## Sommerfeld coefficient and maximum instantaneous d-shell moment: crystals that contain molybdenum

This table holds calculated Sommerfeld coefficient and maximum instantaneous d-shell moment for 13 crystals that contain molybdenum. The method is PBEsol+DMFT, and the program is w2dynamics 1.1.5 on the bands of Quantum ESPRESSO 7.5. All structures were first relaxed with r2SCAN. The calculations here then started from them. The calculations assume a paramagnet at 600 K. Unlike the other columns, the mean atomic mass is taken from the formula alone.

| crystal | structure | Sommerfeld coefficient γ (mJ/(K²·mol of atoms)) | mean atomic mass (u) | max. instantaneous moment of a d shell (μB) |
|---|---|---|---|---|
| Mo2O3 | R-3c | 0.25 | 47.98 | 1.626 |
| Ti3Al2Mo | P-3m1 | 0.99 | 48.92 | 1.681 |
| TaMoSi | P-62m | 0.81 | 101.66 | 1.708 |
| Al5Mo | P6_322 | 0.43 | 38.48 | 1.726 |
| TaW2Mo | Heusler | 1.10 | 161.15 | 1.730 |
| TaMoCN | R3m | 0.93 | 75.73 | 1.730 |
| W2Mo3 | I4/mmm | 1.26 | 131.11 | 1.731 |
| TaMo | Cmmm | 1.70 | 138.45 | 1.742 |
| MoSi3C4 | P3m1 | 0.40 | 28.53 | 1.743 |
| NbMoAs4 | P2/m | 0.98 | 81.42 | 1.753 |
| InMo | P4/nmm | 1.32 | 105.38 | 1.764 |
| ZrMoSi | Fmmm | 1.67 | 71.75 | 1.783 |
| Pd4Mo | I4/m | 2.41 | 104.33 | 1.900 |

- The Sommerfeld coefficient ranges from 0.25 mJ/(K²·mol of atoms) for Mo2O3 up to 2.41 mJ/(K²·mol of atoms) for Pd4Mo.
- Crystals with a higher mean atomic mass mostly have a larger Sommerfeld coefficient too.
- TaW2Mo and Pd4Mo go against this. TaW2Mo has the higher mean atomic mass, 161.15 u to 104.33 u, while its Sommerfeld coefficient of 1.10 mJ/(K²·mol of atoms) is smaller than the 2.41 mJ/(K²·mol of atoms) of Pd4Mo.
- Another pair that does not fit is TaMoSi and Ti3Al2Mo. With 101.66 u against 48.92 u, TaMoSi has the higher mean atomic mass. Its Sommerfeld coefficient, however, is smaller: 0.81 mJ/(K²·mol of atoms) for TaMoSi against 0.99 mJ/(K²·mol of atoms) for Ti3Al2Mo.
- The mean atomic mass of InMo is 105.38 u, that of Pd4Mo 104.33 u, close to each other. Yet the Sommerfeld coefficient is 1.32 mJ/(K²·mol of atoms) for InMo and 2.41 mJ/(K²·mol of atoms) for Pd4Mo.